Degree of spin polarisation near the Fermi level, Fermi velocity and maximum atomic spin moment for crystals that contain cobalt

Below are the degree of spin polarisation near the Fermi level, Fermi velocity and maximum atomic spin moment of 20 crystals that contain cobalt, as calculated using r2SCAN in Quantum ESPRESSO. Structural relaxation was carried out separately, with PBEsol, prior to these calculations. Mean atomic masses are taken from the formulae rather than from the calculations.

| crystal | degree of spin polarisation (%) | mean Fermi velocity (×10⁵ m/s) | max. spin moment of an atom (μB) | mean atomic mass (u) |
|---|---|---|---|---|
| Al2CoCu (P4/mmm) | 5.5 | 7.905 | 0.77 | 44.1 |
| MnAlCo2 (Heusler) | 9.6 | 2.276 | 3.11 | 49.9 |
| ScMnCoMo (P4mm) | 33.0 | 2.001 | 2.43 | 63.7 |
| Mn2FeCo (Immm) | 34.1 | 3.317 | 3.19 | 56.2 |
| Co3Ir (Pmm2) | 38.6 | 3.439 | 2.04 | 92.3 |
| Co2NiIr (P4/mmm) | 43.4 | 3.717 | 2.13 | 92.2 |
| FeCo (Cmmm) | 47.0 | 5.810 | 2.98 | 57.4 |
| MnCoNi2 (Pmmm) | 47.8 | 4.497 | 3.59 | 57.8 |
| Fe2CoRh (P4/mmm) | 48.6 | 4.231 | 3.34 | 68.4 |
| CoRh (WC type) | 50.3 | 4.905 | 2.18 | 80.9 |
| NbCoNiRu (Pmmm) | 51.3 | 4.253 | 1.45 | 77.9 |
| CoCu (NiAs type) | 52.1 | 5.049 | 1.99 | 61.2 |
| CoCu (R-3m) | 53.9 | 5.237 | 1.95 | 61.2 |
| CoPt (P4/mmm) | 65.5 | 4.625 | 2.20 | 127.0 |
| CoCu (CsCl type) | 65.6 | 3.622 | 1.89 | 61.2 |
| CoNiSi (half-Heusler) | 69.1 | 2.339 | 1.75 | 48.6 |
| CoNi2 (CdI2 type) | 74.2 | 3.538 | 2.02 | 58.8 |
| CoNi3 (C2/m) | 76.3 | 2.873 | 2.05 | 58.8 |
| MnCo2Si (Heusler) | 89.7 | 6.204 | 3.25 | 50.2 |
| CoO (rock salt) | 100.0 | 0.912 | 2.60 | 37.5 |

The degree of spin polarisation near the Fermi level shows no clear dependence on the maximum atomic spin moment in these results.